Listed below are 10 crystals that contain lanthanum together with their densities of states near the Fermi level, as calculated with WC in GPAW. All structures were first relaxed with r2SCAN and then used as they were. It should be kept in mind that the mean atomic mass follows from the formula alone and is not a computed result.

| crystal | mean atomic mass (u) | DOS within 0.2 eV of the Fermi level (states/eV per atom) |
|---|---|---|
| LaPt2 (cubic Laves) | 176.36 | 0.392 |
| NaLaPb2O6 (P4/mmm) | 67.23 | 0.208 |
| LaRh2B2C (I4/mmm) | 63.06 | 0.384 |
| LaPt2B2C (I4/mmm) | 93.78 | 0.368 |
| La2AlBiO6 (P4/mmm) | 60.98 | 0.228 |
| LaAl2 (cubic Laves) | 64.29 | 0.652 |
| La2AlFeO6 (P4/mmm) | 45.66 | 0.334 |
| LaTiAl2O6 (P-3m1) | 33.67 | 0.378 |
| LaTiO3 (cubic perovskite) | 46.95 | 0.416 |
| LaNi2B2C (I4/mmm) | 48.32 | 0.377 |

The density of states near the Fermi level is highest for LaAl2 (0.652 states/eV per atom) and lowest for NaLaPb2O6 (0.208 states/eV per atom). The density of states near the Fermi level does not follow the mean atomic mass in any recognisable way across this set.

Not every crystal considered here need be one that can be made. Some exist only on paper, and calculations of this kind cannot settle the question.